The table below lists the formation energy, Poisson's ratio and transverse speed of sound of 15 crystals that contain cobalt, calculated with SevenNet-0 in SevenNet.

| crystal | formation energy (eV/atom) | Poisson's ratio | transverse speed of sound (km/s) |
|---|---|---|---|
| TiAl8CoCu2 (P422) | -0.2749 | 0.440 | 1.73 |
| In6CoCu2Au3 (P2/m) | -0.0721 | 0.413 | 1.23 |
| TaAlCo2 (P4/mmm) | -0.4120 | 0.407 | 1.88 |
| TiNb2Co8Mo (P3m1) | -0.2000 | 0.393 | 2.34 |
| Nb6CoRh (Pm-3) | -0.1340 | 0.391 | 2.32 |
| SrCaCo8Sn4 (I422) | -0.1214 | 0.387 | 1.63 |
| Ti3Co2PdGe3 (Amm2) | -0.6778 | 0.378 | 2.29 |
| Hf3Co4Ni2Si6 (F222) | -0.7905 | 0.376 | 2.34 |
| CoNiSn2 (Pmma) | -0.1485 | 0.375 | 1.95 |
| MnFeCoPt (Pmmm) | -0.0803 | 0.359 | 2.29 |
| Ti4Ga2Fe5Co (Amm2) | -0.4436 | 0.358 | 2.60 |
| Al3CoCu (P3m1) | -0.4242 | 0.349 | 2.92 |
| AlGa2Co3 (I4/mmm) | -0.4150 | 0.349 | 2.80 |
| Mn3CoB4 (Pm) | -0.4444 | 0.341 | 3.30 |
| Mn5CoSn6 (Immm) | -0.0301 | 0.288 | 2.27 |

The Poisson's ratio mostly falls as the transverse speed of sound rises. TiNb2Co8Mo and CoNiSn2 go against this: TiNb2Co8Mo has a transverse speed of sound of 2.34 km/s and CoNiSn2 one of 1.95 km/s, but the Poisson's ratio is 0.393 for TiNb2Co8Mo and 0.375 for CoNiSn2, so that of TiNb2Co8Mo is higher.

TiAl8CoCu2 has the highest Poisson's ratio in the table, at 0.440, and Mn5CoSn6 the lowest, at 0.288. Splitting the table helps here: 3 crystals contain manganese, with a mean Poisson's ratio of 0.329, against 0.385 for the others. With a transverse speed of sound of 2.29 km/s, Ti3Co2PdGe3 is very close to Mn5CoSn6 at 2.27 km/s. In Poisson's ratio, however, the two are well apart, at 0.378 and 0.288. Not every crystal here has necessarily been made. Calculations like these cannot tell which ones can be, and some exist only on paper.